Crystals that contain oxygen and their band gaps

We calculated the band gaps of 15 crystals that contain oxygen. The method was LDA (VWN). The calculations ran in FLEUR. Before these calculations, all structures were relaxed with PBE. The mean atomic mass comes from the formula alone. No calculation was needed for it. Band gaps calculated with LDA (VWN) are usually smaller than measured ones.

```
crystal             band gap (eV)  mean atomic mass (u)
ScAlMgO4 (R3m)                4.1                  22.9
SrZrO3 (Imma)                 3.5                  45.4
Mg2ZnO3 (P-3m1)               2.9                  27.0
LiTaO3 (P4/mbm)               2.3                  47.2
SrTiO3 (I4/mcm)               1.8                  36.7
HfSi3O8 (P2/m)                1.6                  32.6
Ba2TiSnO6 (P4/mmm)            1.6                  53.7
SrTi2SnO6 (P4/mmm)            1.5                  39.8
AlInCdO4 (Imma)               1.3                  45.5
LaO (rock salt)               0.0                  77.5
YAgTeO (P3m1)                 0.0                  85.1
Sr2MnPtO6 (P4/mmm)            0.0                  52.1
CoO (rock salt)               0.0                  37.5
YCuTeO (P3m1)                 0.0                  74.0
Ba2TiTaO6 (Fm-3m)             0.0                  59.9
```

The band gap and the mean atomic mass tend to move in opposite directions. There may be exceptions. Compare Ba2TiSnO6 with CoO. Ba2TiSnO6 has a band gap of 1.6 eV, CoO one of 0.0 eV. Still, Ba2TiSnO6 has a higher mean atomic mass, with 53.7 u against 37.5 u.